For 17 crystals of four elements, the formation energy and density were calculated with PBEsol, using VASP, and the results are collected in the following table.

| crystal | formation energy (eV/atom) | density (g/cm³) |
|---|---|---|
| TaWCN (Cm) | -0.7088 | 15.4 |
| InCu2AgAu2 (I4mm) | 0.0032 | 12.2 |
| LuYCo6B4 (P6/mmm) | -0.5757 | 8.8 |
| TiSiPb2O6 (P4/mmm) | -2.1910 | 8.7 |
| ZrHf2TiO8 (P-42m) | -3.4985 | 8.2 |
| Al6Ni3PtRh2 (Pmm2) | -0.8359 | 8.0 |
| CaInTlN2 (Cm) | -0.2369 | 8.0 |
| Cd2SnPb2S5 (R3m) | -0.5151 | 6.7 |
| SiGeSn6O16 (Immm) | -1.8572 | 6.6 |
| KLuHf2Se6 (Amm2) | -1.2063 | 6.2 |
| In2Ag2Te3Se (Amm2) | -0.1973 | 5.9 |
| Sr2NiMoO6 (Fm-3m) | -2.3243 | 5.9 |
| CdGeCO (R3m) | 0.3714 | 5.9 |
| NbAl2SbO8 (Cm) | -2.5221 | 4.6 |
| MgInP2C2 (Pmm2) | 0.3452 | 3.8 |
| Al3GaInP5 (Imm2) | -0.4526 | 3.3 |
| LiSiBO4 (I-4) | -2.6785 | 2.7 |

In these data, knowledge of the density gives little indication of the formation energy.